# Change in volume per atom, substitution energy and density of states near the Fermi level of point defects in crystals that contain copper

The entries in the table are the change in volume per atom, substitution energy and density of states near the Fermi level of 13 point defects in crystals that contain copper, computed with PBE in GPAW.

| crystal | crystal structure | defect | change in volume (%) | substitution energy (eV) | DOS within 0.4 eV of the Fermi level (states/eV per atom) |
|---|---|---|---|---|---|
| MgCuAs | P4/nmm | Be-doped, cell of 24 atoms | 0.0 | 0.85 | 0.15 |
| CuBiTeO | P4/nmm | F-doped, cell of 32 atoms | 0.5 | -0.17 | 0.16 |
| Be2Cu | cubic Laves | Ni-doped, cell of 24 atoms | -0.9 | -0.68 | 0.19 |
| ZrCuSiAs | P4/nmm | Hf-doped, cell of 32 atoms | -0.1 | 0.36 | 0.20 |
| ZnAl4Cu | I422 | Li-doped, cell of 24 atoms | 0.8 | 0.40 | 0.28 |
| AlCu3 | P4/mmm | Sn-doped, cell of 32 atoms | 2.0 | 1.03 | 0.30 |
| ScCuSi | P-62m | In-doped, cell of 27 atoms | 2.3 | 1.06 | 0.30 |
| CuAu | P4/mmm | Ni-doped, cell of 32 atoms | -0.3 | 0.27 | 0.35 |
| Al2Cu | I4/mcm | Zn-doped, cell of 24 atoms | -0.1 | 0.33 | 0.36 |
| Cu3Pd | Cu3Au type | Pt-doped, cell of 32 atoms | 0.1 | -0.14 | 0.37 |
| ZnCuSe2 | R3m | Ga-doped, cell of 28 atoms | 1.3 | -1.69 | 0.43 |
| ZrCdCu2 | Heusler | Pd-doped, cell of 32 atoms | 0.7 | -0.71 | 0.44 |
| BaCuRuAs2 | I-4m2 | Ca-doped, cell of 25 atoms | -2.3 | 0.59 | 0.76 |

The highest substitution energy in the table belongs to In-doped ScCuSi (1.06 eV), the lowest to Ga-doped ZnCuSe2 (-1.69 eV). The density of states near the Fermi level does not follow the substitution energy in any recognisable way here.

The defect energies refer to atoms exchanged with the pure elements, and the defects themselves are neutral.